Below you'll find c-axis Drude plasma energy and mean nearest-neighbour distance of 6 crystals that contain tantalum, as calculated with PBE in GPAW.

```
crystal           c-axis Drude plasma energy (eV)  mean nearest-neighbour distance (Å)
TiTaAl2 (P4/mmm)                            5.126                                 2.84
TaMo2 (I4/mmm)                              6.386                                 2.76
TaGa3 (I4/mmm)                              2.685                                 2.72
TaNbC2 (P-3m1)                              5.323                                 2.28
HfTaC2 (R-3m)                               6.427                                 2.27
TaNbC2 (P4/mmm)                             7.722                                 2.23
```

For TaNbC2 (P4/mmm) the mean nearest-neighbour distance is 2.23 Å, the smallest in the set, whereas TiTaAl2 reaches 2.84 Å, the largest. Crystals with a higher c-axis Drude plasma energy mostly have a smaller mean nearest-neighbour distance, though not in every case. Against the tendency, TiTaAl2 and TaGa3 stand the other way round in mean nearest-neighbour distance: TiTaAl2 has the higher c-axis Drude plasma energy (5.126 eV vs. 2.685 eV), but a mean nearest-neighbour distance of 2.84 Å, which is larger than 2.72 Å.